Crystals of space group R3m: calculated elastic constant C33, elastic constant C44 and minimum optical phonon frequency

Here I collect 14 crystals of space group R3m and give their elastic constant C33, elastic constant C44 and minimum optical phonon frequency, each calculated with SevenNet-l3i5+D3(BJ) using SevenNet 0.13.0.

| crystal | C33 (GPa) | C44 (GPa) | min. optical phonon at Γ (cm⁻¹) |
|---|---|---|---|
| ZnSnSe2 | 32.7 | 5.37 | 30.6 |
| Bi2TeSeS | 38.4 | 23.50 | 38.1 |
| MgHgTeSe | 63.2 | 10.36 | 26.8 |
| ZnHgTeSe | 81.4 | 10.64 | 25.4 |
| Zn3Cd2Te5 | 81.8 | 12.52 | 21.9 |
| LiCd5O3F5 | 92.8 | 17.79 | 42.6 |
| AlGaSbAs | 106.8 | 22.71 | 59.0 |
| In5AsP4 | 114.4 | 30.82 | 40.6 |
| LuScNi2Sb2 | 167.3 | 46.05 | 80.7 |
| ZnInTlO4 | 172.2 | 38.81 | 58.8 |
| ZnGaTlO4 | 219.8 | 44.41 | 69.7 |
| ScInCdO4 | 221.6 | 26.18 | 56.2 |
| ZnAlTlO4 | 245.0 | 42.36 | 75.9 |
| Zn3AlGaO6 | 296.8 | 43.49 | 54.4 |

A higher elastic constant C44 usually goes with a higher elastic constant C33 here. Bi2TeSeS and Zn3Cd2Te5 go against this: with 23.50 GPa against 12.52 GPa, Bi2TeSeS has the higher elastic constant C44, while its elastic constant C33 (38.4 GPa) is lower than that of Zn3Cd2Te5 (81.8 GPa). For ZnAlTlO4 245.0 GPa, ZnGaTlO4 219.8 GPa, ZnInTlO4 172.2 GPa, where one element is replaced by the next heavier member of its group, the elastic constant C33 goes down every time. Of all the crystals here, Zn3AlGaO6 has the highest elastic constant C33 (296.8 GPa), while ZnSnSe2 has the lowest (32.7 GPa). The 6 crystals that contain oxygen have a mean elastic constant C33 of 208.0 GPa, the others one of 85.8 GPa.